Computed band gaps of crystals of space group P4/mmm

The table lists the band gaps of 6 crystals of space group P4/mmm, which we calculate with RPBE in ABINIT. Before these calculations, we relax the crystal structures with PBE. We take the mean atomic mass directly from the formula, not from the calculations.

| crystal | band gap (eV) | mean atomic mass (u) |
|---|---|---|
| TiAl | 0.00 | 37 |
| InCu6Sn | 0.00 | 77 |
| Ba3Zr2HfO9 | 3.28 | 61 |
| K2IBr | 3.44 | 71 |
| Rb2IBr | 3.55 | 94 |
| Cs2IBr | 3.94 | 118 |

Sorting by band gap, we find that the mean atomic mass mostly rises along with it. A comparison of Ba3Zr2HfO9 and InCu6Sn runs against this tendency. Ba3Zr2HfO9 has the larger band gap of the two (3.28 eV against 0.00 eV), while its mean atomic mass (61 u) is lower than that of InCu6Sn (77 u). Along the series K2IBr 3.44 eV, Rb2IBr 3.55 eV, Cs2IBr 3.94 eV, where only one element moves down its group, the band gap rises at each step.